Below are 15 crystals that contain barium. The band gaps shown for them are PBE+D3(BJ) results from the unnamed code. The mean atomic mass needs no calculation of this kind. You can read it off the formula.

| crystal | structure | mean atomic mass (u) | band gap (eV) |
|---|---|---|---|
| BaC12 | P6/mmm | 21.7 | 0.0 |
| BaSi8 | Pm | 40.2 | 0.0 |
| BaTiO3 | Amm2 | 46.6 | 2.2 |
| BaTiO3 | P4mm | 46.6 | 1.9 |
| BaZrO3 | cubic perovskite | 55.3 | 3.2 |
| BaSnO3 | cubic perovskite | 60.8 | 0.7 |
| BaMgAsF | P4/nmm | 63.9 | 1.6 |
| Ba2HfO4 | I4/mmm | 73.9 | 3.5 |
| BaO | rock salt | 76.7 | 2.0 |
| BaBrF | PbFCl type | 78.7 | 4.8 |
| BaGaSnH | P3m1 | 81.7 | 0.3 |
| BaS | zinc blende | 84.7 | 2.8 |
| BaS | rock salt | 84.7 | 2.2 |
| BaZnSbF | P4/nmm | 85.9 | 0.0 |
| BaTe | CsCl type | 132.5 | 0.8 |

Compare BaS (zinc blende) and BaZnSbF. Their mean atomic mass is nearly the same, 84.7 u and 85.9 u. Their band gap is clearly different, 2.8 eV and 0.0 eV. Does the band gap follow the mean atomic mass? In this table, not in any clear way.

With PBE+D3(BJ), the calculated band gaps usually come out smaller than measured.